## Calculated mean nearest-neighbour distances of crystals of three elements

The mean nearest-neighbour distances given here for 12 crystals of three elements come from PET-OMAD-S calculations in UPET 0.3.1. The mean atomic mass is not calculated but follows from the formula.

```
crystal    structure  mean atomic mass (u)  mean nearest-neighbour distance (Å)
SnPb2Se3        Cmmm                   128                                3.011
Ba2SnTe4      I4/mmm                   129                                3.004
HfAlAu2      Heusler                   150                                2.831
Cd4Se3S         Pmmm                    90                                2.762
In5Sb3As2        R3m                   109                                2.720
LiInSe2       P4/mmm                    70                                2.702
Ta4Ge3C           Pm                   119                                2.337
ZrHfO4          R-3m                    56                                2.178
BaSiN2          Cmce                    48                                2.000
ZrTiO4         P-4m2                    34                                1.979
Na2PdC2        P-3m1                    35                                1.953
SiGeO4          P2_1                    27                                1.666
```

- SnPb2Se3 has the largest mean nearest-neighbour distance in the table (3.011 Å), SiGeO4 the smallest mean nearest-neighbour distance (1.666 Å).
- A higher mean atomic mass tends to go with a larger mean nearest-neighbour distance.
- HfAlAu2 is an exception: its mean atomic mass is higher than that of SnPb2Se3 (150 u against 128 u), yet its mean nearest-neighbour distance is smaller (2.831 Å against 3.011 Å).